I calculated the band gaps of 12 crystals that contain germanium with RPBE, using GPAW, and collected the results in the following table. The crystal structures used here had been relaxed beforehand with rev-vdW-DF2. The column with the mean atomic mass was added from the formulas and was not an output of the calculations.

| crystal | structure | mean atomic mass (u) | band gap (eV) |
|---|---|---|---|
| BeGeF4 | Pnma | 26.27 | 5.371 |
| MgGeO2 | P4/nmm | 32.23 | 1.423 |
| WSi2GeO8 | I-42m | 36.72 | 1.064 |
| GeSnBi4S8 | C2/m | 91.70 | 0.579 |
| GeSnBi4Te8 | C2/m | 146.29 | 0.441 |
| GeSnBi4Se8 | C2/m | 118.50 | 0.301 |
| GeBiSbTe4 | Pm | 130.54 | 0.280 |
| Ge2Sn3Se5S5 | P3m1 | 70.44 | 0.259 |
| MnGeSeS | Pmn2_1 | 59.65 | 0.000 |
| Si3GeSnC3 | P3m1 | 38.95 | 0.000 |
| Si2Ge2SnC | P3m1 | 55.36 | 0.000 |
| CuGeO2 | P4/nmm | 42.04 | 0.000 |

Along the series GeSnBi4S8 0.579 eV, GeSnBi4Se8 0.301 eV, GeSnBi4Te8 0.441 eV, in which one element moved down its group, the band gap did not follow a single direction. No clear relation between mean atomic mass and band gap could be seen in this table.

Band gaps calculated with RPBE are usually smaller than measured ones.